In SIESTA, we ran vdW-DF-cx calculations on 13 crystals of space group Imm2. The table holds the resulting mean nearest-neighbour distance and density. The column with the mean atomic mass was not calculated in the simulations but taken from the formula of each crystal.

```
crystal,mean atomic mass (u),mean nearest-neighbour distance (Å),density (g/cm³)
GeBi2Te2S2,115.70,2.7041,6.42
ZnHg2SeS2,101.61,2.4503,6.68
In5As4P,90.48,2.6245,5.30
AlGa2Sb3,88.62,2.6774,4.96
Ge3Sn,84.15,2.5344,5.24
ZrHfWN3,82.60,2.1924,12.23
Zn5TeSeS3,62.97,2.4165,4.69
SiGe3,61.49,2.4281,4.47
AuSi2P3,57.68,2.2827,4.92
Ge3C,57.48,2.0428,5.43
CrW2MoO12,44.23,1.7749,5.32
Si5Sn,43.19,2.4068,3.16
MgZn2O3,33.84,1.9839,4.65
```

The mean nearest-neighbour distance ranges from 1.7749 Å for CrW2MoO12 to 2.7041 Å for GeBi2Te2S2. The mean nearest-neighbour distance and the mean atomic mass tend to move together in this table, although not every pair of crystals follows the pattern. AlGa2Sb3 and ZnHg2SeS2 go against this tendency. The mean nearest-neighbour distance is 2.6774 Å for AlGa2Sb3 and 2.4503 Å for ZnHg2SeS2, so it is larger for AlGa2Sb3, but the mean atomic mass of AlGa2Sb3 is lower: 88.62 u compared with 101.61 u. The tendency is broken once more by SiGe3 and ZrHfWN3. Although the mean nearest-neighbour distance of SiGe3 is larger (2.4281 Å against 2.1924 Å), the mean atomic mass of SiGe3 is lower, with 61.49 u against 82.60 u. ZnHg2SeS2 and SiGe3 have nearly the same mean nearest-neighbour distance (2.4503 Å and 2.4281 Å), but their mean atomic mass differs clearly: 101.61 u against 61.49 u. Calculations of this kind do not tell us whether all of these crystals can be made. Some of them exist only on paper.